Here we collect 15 films that contain aluminium. For each, the electron affinity, band gap and ionisation energy were calculated with HSE06@PBE, using GPAW 26.7.0. The crystal structures used here had been relaxed beforehand with PBE.

```json
[
  {"crystal": "Al2Ga2InAs5(010)", "crystal structure": "Cm", "film": "8.2 Å", "electron affinity (eV)": 3.73, "band gap (eV)": 1.8, "ionisation energy (eV)": 5.51},
  {"crystal": "Al2Ga2InAs2P3(010)", "crystal structure": "Cm", "film": "8.0 Å", "electron affinity (eV)": 3.77, "band gap (eV)": 2.0, "ionisation energy (eV)": 5.75},
  {"crystal": "Al4Ga2Sb3As3(100)", "crystal structure": "–", "film": "8 Å, Sb at the surface", "electron affinity (eV)": 3.77, "band gap (eV)": 1.2, "ionisation energy (eV)": 4.99},
  {"crystal": "Al2GaSb2As(11-20)", "crystal structure": "P3m1", "film": "8.6 Å", "electron affinity (eV)": 3.80, "band gap (eV)": 1.4, "ionisation energy (eV)": 5.20},
  {"crystal": "AlGaSbAs(010)", "crystal structure": "Cm", "film": "10.5 Å", "electron affinity (eV)": 3.82, "band gap (eV)": 1.3, "ionisation energy (eV)": 5.16},
  {"crystal": "AlGaInP3(11-20)", "crystal structure": "P3m1", "film": "8.0 Å", "electron affinity (eV)": 3.82, "band gap (eV)": 2.1, "ionisation energy (eV)": 5.91},
  {"crystal": "Al3AsP2(100)", "crystal structure": "I-4m2", "film": "7.9 Å", "electron affinity (eV)": 4.00, "band gap (eV)": 2.0, "ionisation energy (eV)": 6.02},
  {"crystal": "AlAuO2(10-10)", "crystal structure": "P6_3/mmc", "film": "5.1 Å", "electron affinity (eV)": 4.02, "band gap (eV)": 1.3, "ionisation energy (eV)": 5.28},
  {"crystal": "Al2GaInP4(010)", "crystal structure": "Cm", "film": "9.9 Å", "electron affinity (eV)": 4.14, "band gap (eV)": 1.8, "ionisation energy (eV)": 5.94},
  {"crystal": "Al3As2P(010)", "crystal structure": "Imm2", "film": "18.0 Å", "electron affinity (eV)": 4.17, "band gap (eV)": 1.7, "ionisation energy (eV)": 5.84},
  {"crystal": "AlGaInN3(11-20)", "crystal structure": "P3m1", "film": "4.9 Å", "electron affinity (eV)": 4.29, "band gap (eV)": 1.7, "ionisation energy (eV)": 5.98},
  {"crystal": "AlGaS3(001)", "crystal structure": "C2/m", "film": "6.9 Å", "electron affinity (eV)": 4.48, "band gap (eV)": 2.9, "ionisation energy (eV)": 7.34},
  {"crystal": "Al4GaAs5(100)", "crystal structure": "Imm2", "film": "6.1 Å", "electron affinity (eV)": 4.77, "band gap (eV)": 0.9, "ionisation energy (eV)": 5.70},
  {"crystal": "Al2Rh4S9(0001)", "crystal structure": "–", "film": "8 Å, Al at the surface", "electron affinity (eV)": 4.97, "band gap (eV)": 1.9, "ionisation energy (eV)": 6.89},
  {"crystal": "AlGaO3(001)", "crystal structure": "C2/m", "film": "5.6 Å", "electron affinity (eV)": 5.07, "band gap (eV)": 3.3, "ionisation energy (eV)": 8.41}
]
```

There is a general tendency for the ionisation energy to be higher in crystals whose electron affinity is larger. An exception appears with Al4GaAs5(100) and Al3AsP2(100). The ionisation energy of Al4GaAs5(100) is lower (5.70 eV, against 6.02 eV for Al3AsP2(100)), even though Al4GaAs5(100) has the larger electron affinity (4.77 eV, against 4.00 eV). The mean electron affinity is 3.80 eV among the 3 crystals that contain antimony and 4.27 eV among the rest. AlGaO3(001) has the largest electron affinity of the table, 5.07 eV. At the other end is Al2Ga2InAs5(010), with 3.73 eV.